### Computed Fermi velocity and density of states near the Fermi level for crystals that contain silicon

Calculated Fermi velocity and density of states near the Fermi level for 6 crystals that contain silicon follow. Method: BLYP, program: Quantum ESPRESSO 7.5. The crystal structures used here had been relaxed with PBEsol. Mean atomic mass follows directly from composition and needs no calculation.

```
crystal  structure  mean atomic mass (u)  mean Fermi velocity (×10⁵ m/s)  DOS within 0.2 eV of the Fermi level (states/eV per atom)
CoPtSi2     P4/mmm                    78                             5.3                                                       0.60
CoNiSi2     P4/mmm                    43                             4.2                                                       0.52
CdSiCS        P3m1                    46                             2.8                                                       0.43
CoRuSi2     P4/mmm                    54                             4.2                                                       0.42
SrAlSi       P-6m2                    48                             5.6                                                       0.41
CdSiTeC       P3m1                    70                             3.2                                                       0.27
```

In this set, mean atomic mass does not follow Fermi velocity in any clear way. Fermi velocity is highest for SrAlSi, at 5.6 ×10⁵ m/s, and lowest for CdSiCS, at 2.8 ×10⁵ m/s.